**Computed values of effective electron mass and band gap across crystals of space group Cm that contain oxygen**

Listed below are 7 crystals of space group Cm that contain oxygen together with their effective electron mass and band gap. Each value is the result of a PBEsol calculation performed in VASP 6.6.1.

| crystal | electron mass (mₑ) | band gap (eV) |
|---|---|---|
| VZnAsO6 | 2.4 | 2.18 |
| W3Ge2SnO15 | 1.7 | 1.93 |
| SrHfTaNbO8 | 1.3 | 3.06 |
| ZrHf2GeO8 | 1.0 | 3.61 |
| Li4Nb4S7O | 0.8 | 0.80 |
| LaY5Al2O12 | 0.5 | 4.31 |
| Mg2Zn5O7 | 0.2 | 1.24 |

No clear relation between the effective electron mass and the band gap can be seen in this table.